# Crystals of space group P6_3/mmc compared by mean nearest-neighbour distance, transverse speed of sound and basal-plane Drude plasma energy

We report mean nearest-neighbour distance, transverse speed of sound and basal-plane Drude plasma energy of 9 crystals of space group P6_3/mmc, all computed with PBEsol using VASP 6.6.1.

| crystal | mean nearest-neighbour distance (Å) | transverse speed of sound (km/s) | basal-plane Drude plasma energy (eV) |
|---|---|---|---|
| ReB2 | 1.955 | 4.740 | 4.5 |
| LiAgGe | 2.665 | 1.853 | 5.8 |
| LaZnSi | 2.686 | 3.221 | 3.8 |
| SrRhAs | 2.700 | 2.187 | 5.8 |
| Pt | 2.751 | 1.740 | 7.7 |
| YGaAu | 2.760 | 2.322 | 4.3 |
| Ag | 2.862 | 1.786 | 8.9 |
| Au | 2.876 | 1.178 | 8.7 |
| Ca | 3.848 | 2.287 | 2.5 |

Transverse speed of sound and basal-plane Drude plasma energy tend to move in opposite directions across the table. Counter to this, the basal-plane Drude plasma energy of ReB2 (4.5 eV) is higher than that of Ca (2.5 eV), although ReB2 has the higher transverse speed of sound (4.740 km/s against 2.287 km/s). Among these crystals, Ag shows the highest basal-plane Drude plasma energy and Ca the lowest, with 8.9 eV and 2.5 eV.